## Outward shift of the neighbours, maximum shift of a host atom and maximum gap near the Fermi level of point defects in crystals that contain indium: calculated values

The table lists the outward shift of the neighbours, maximum shift of a host atom and maximum gap near the Fermi level of 6 point defects in crystals that contain indium, calculated with PBE in GPAW 26.7.0.

```
crystal,crystal structure,defect,mean outward shift of neighbours (Å),max. shift of a host atom (Å),max. gap near the Fermi level (eV)
AlGaInAs3,Imm2,"As vacancy (next to 2 Al and 2 In), cell of 29 atoms",-0.2,0.570,0.7
Al3InO6,R3,"Al-on-In antisite, cell of 40 atoms",-0.2,0.218,3.7
GaInAs2,P-4m2,"As vacancy, cell of 31 atoms",-0.1,0.566,0.5
In3AsP2,I-4m2,"As-on-In antisite (next to 4 P), cell of 30 atoms",0.0,0.029,0.4
GaInS3,R32,"In-on-Ga antisite, cell of 30 atoms",0.1,0.133,0.4
AlGa3In2As6,C2,"In vacancy (site 2 of 2), cell of 35 atoms",0.1,0.719,0.4
```

Averaged over the 3 crystals that contain aluminium, the maximum gap near the Fermi level was 1.6 eV. The remaining crystals averaged 0.4 eV. The data showed a general tendency for the outward shift of the neighbours to be smaller where the maximum gap near the Fermi level was larger.